Crystals of four elements: calculated elastic constant C12, Young's modulus, mean nearest-neighbour distance and elastic constant C13

The elastic constant C12, Young's modulus, mean nearest-neighbour distance and elastic constant C13 given here for 14 crystals of four elements are results of PBEsol calculations run in the unnamed code.

| crystal | C12 (GPa) | Young's modulus (GPa) | mean nearest-neighbour distance (Å) | C13 (GPa) |
|---|---|---|---|---|
| Ga4CdBi4S (R3m) | 28 | 56 | 2.637 | 24 |
| CeYCo6B4 (P6/mmm) | 106 | 315 | 2.201 | 175 |
| Al4SbAsP2 (I-42m) | 55 | 99 | 2.436 | 55 |
| Sr2HfTaO6 (P4/mmm) | 175 | 223 | 2.182 | 84 |
| Rb2KTa3O9 (P3m1) | 114 | 151 | 2.133 | 85 |
| Sc2GaInO6 (P-6m2) | 168 | 173 | 2.029 | 123 |
| HfRuWC (P-6m2) | 170 | 314 | 2.302 | 168 |
| ZrZn4Sb2As2 (P4/mmm) | 40 | 78 | 2.649 | 43 |
| Al6GaBAs8 (P3m1) | 52 | 100 | 2.380 | 38 |
| Hf2TiSiO8 (I-4m2) | 93 | 211 | 1.780 | 145 |
| Ga4BSb2As3 (R3m) | 43 | 102 | 2.406 | 35 |
| TiTaAl5W (P4/mmm) | 161 | 166 | 2.754 | 92 |
| Sc2Al2As3N (I4/mmm) | 52 | 150 | 2.317 | 43 |
| Hf2AlPt2Sb (I-42d) | 116 | 178 | 2.656 | 114 |

The highest elastic constant C12 in the table belongs to Sr2HfTaO6, at 175 GPa, and the lowest to Ga4CdBi4S, at 28 GPa. A higher elastic constant C12 mostly goes with a higher Young's modulus in this table. The tendency does not hold for Sc2GaInO6 and CeYCo6B4. Although Sc2GaInO6 has a higher elastic constant C12, 168 GPa against 106 GPa, its Young's modulus of 173 GPa is lower than the 315 GPa of CeYCo6B4. A similar elastic constant C12 does not imply a similar Young's modulus: Sc2GaInO6 and HfRuWC have elastic constants C12 of 168 GPa and 170 GPa but Young's moduli of 173 GPa and 314 GPa. The mean elastic constant C12 is 48 GPa for the 5 crystals that contain arsenic and 126 GPa for the others.